This table shows the minimum direct gap and ionisation energy of 7 films with (010) faces. None of the values is measured: all were calculated in VASP with optB86b-vdW. Before these calculations, the structures had been relaxed with another method, PBEsol.

```
crystal       crystal structure              film  minimum direct gap (eV)  ionisation energy (eV)
MgZnO2(010)              Pmc2_1            11.2 Å                      1.7                   5.322
Mg2SnS3(010)               Immm            13.7 Å                      1.1                   4.477
Ge2TeS(010)                  Cm            11.9 Å                      0.8                   4.927
Mg2SeS(010)                Pmmn             5.3 Å                      2.5                   5.414
SiGe3(010)                 Imm2  19.6 Å, H-capped                      0.2                   4.364
BaCSNCl(010)             P2_1/m             9.1 Å                      4.1                   5.818
CsHClF(010)                Ima2            10.3 Å                      4.8                   6.724
```

If we compare the ionisation energy with the minimum direct gap, we see a general tendency for a higher ionisation energy to come with a larger minimum direct gap. We should not read too much into this tendency. For Ge2TeS(010) the ionisation energy is 4.927 eV and for Mg2SnS3(010) it is 4.477 eV, so Ge2TeS(010) has the higher ionisation energy. Its minimum direct gap, however, is smaller, at 0.8 eV against 1.1 eV. The minimum direct gap ranges from 0.2 eV for SiGe3(010) to 4.8 eV for CsHClF(010).